# Table of surface energy and work function for films with (100) faces that contain vanadium

For 12 films with (100) faces that contain vanadium, the surface energy and work function were calculated with PBEsol using Quantum ESPRESSO. The values are given below.

```
crystal        crystal structure    film  surface energy (J/m²)  work function (eV)
VMnO4(100)                  Cmmm  12.6 Å                    0.8               6.239
TiVO4(100)                  Cmmm   6.4 Å                    0.3               5.470
HfVO4(100)               P-42_1m   9.3 Å                    0.9               5.024
ZrVNi4(100)                 C2/m  15.5 Å                    2.4               4.825
VMoGe4(100)               P2_1/m  18.9 Å                    2.0               4.760
V3B4(100)                   Immm   5.9 Å                    4.2               4.676
VZn2BAs4(100)                I-4  13.4 Å                    1.0               4.667
V2Ga5(100)                P4/mbm   8.9 Å                    1.8               4.393
TiVSi2(100)                 Immm   5.1 Å                    2.1               4.150
Nb3V(100)                   Pmma   8.0 Å                    2.6               3.696
HfV3(100)                   Cmmm   9.2 Å                    2.1               3.590
Ti2V2CN(100)                C2/m   3.4 Å                    2.7               3.551
```

Surface energy and work function run roughly against each other: the crystals with a higher surface energy mostly have a smaller work function. A counterexample is given by V3B4(100) and HfV3(100). Although V3B4(100) has the higher surface energy (4.2 J/m² against 2.1 J/m²), a larger work function is obtained for it (4.676 eV against 3.590 eV). Of all entries, VMnO4(100) has the largest work function, at 6.239 eV, while Ti2V2CN(100) has the smallest work function, at 3.551 eV.